We calculated the volume per atom, elastic constant C44 and elastic constant C12 of 16 crystals of two elements with MACE-MPA-0, using MACE. The table shows the results.

| crystal | structure | volume per atom (Å³) | C44 (GPa) | C12 (GPa) |
|---|---|---|---|---|
| MgTe | zinc blende | 34.149 | 16.44 | 31.5 |
| SnS | rock salt | 25.142 | 12.01 | 28.1 |
| YAs | rock salt | 24.945 | 39.40 | 28.7 |
| Si3Ge5 | P-43m | 22.050 | 54.63 | 55.8 |
| Hg4Pd5 | I4/mmm | 18.144 | 37.12 | 71.2 |
| CdCo | P6/mmm | 17.617 | 23.25 | 95.6 |
| HfCu | CsCl type | 16.862 | 69.29 | 104.0 |
| EuO | rock salt | 16.420 | 59.99 | 54.7 |
| InNi | CsCl type | 15.601 | 58.32 | 105.8 |
| TaRh3 | Cu3Au type | 14.865 | 176.69 | 203.2 |
| BeS | wurtzite | 14.680 | 44.98 | 80.8 |
| AlIr | CsCl type | 13.632 | 133.92 | 211.3 |
| OsSi | P2_13 | 13.454 | 165.04 | 96.1 |
| Co3Ag | I4/mmm | 12.717 | 78.29 | 159.5 |
| VMn3 | Cu3Au type | 11.486 | 84.92 | 140.1 |
| TaC | rock salt | 11.163 | 182.46 | 204.4 |

The volume per atom ranges from 11.163 Å³ for TaC to 34.149 Å³ for MgTe. Crystals with a higher elastic constant C44 mostly have a smaller volume per atom. Compared with BeS, HfCu has a higher elastic constant C44 (69.29 GPa against 44.98 GPa) but a larger volume per atom (16.862 Å³ against 14.680 Å³), which runs against the trend.